Computed values for crystals of space group Pmm2 that contain carbon: lattice parameter a and density of states near the Fermi level

The table below covers 8 crystals of space group Pmm2 that contain carbon. For each one it gives the lattice parameter a and density of states near the Fermi level as I computed them with LAK in VASP.

```
crystal,a (Å),DOS within 0.2 eV of the Fermi level (states/eV per atom)
Si3Ge3SnC,3.8284,0.08
TiNbW2C4,2.9941,0.50
TaWC2,2.8742,0.62
VWC2,2.7842,0.75
TaNb3CN3,2.8956,0.38
NbWC2,2.8716,0.62
TiWC2,2.8043,0.66
Si3Ge3PbC,3.7851,0.18
```

I get the largest lattice parameter a for Si3Ge3SnC, 3.8284 Å, and the smallest lattice parameter a for VWC2, 2.7842 Å. As a rough trend, the entries with a higher density of states near the Fermi level have a smaller lattice parameter a. It doesn't hold for every pair. For TiNbW2C4 I get a density of states near the Fermi level of 0.50 states/eV per atom and a lattice parameter a of 2.9941 Å, for TaNb3CN3 a density of states near the Fermi level of 0.38 states/eV per atom and a lattice parameter a of 2.8956 Å, so TiNbW2C4 has the higher density of states near the Fermi level but its lattice parameter a is larger. Taking only the 5 crystals that contain tungsten, the average lattice parameter a is 2.8657 Å. The remaining crystals average 3.5030 Å. Replacing one element by the next one down its group (VWC2 2.7842 Å, NbWC2 2.8716 Å, TaWC2 2.8742 Å) raises the lattice parameter a every time.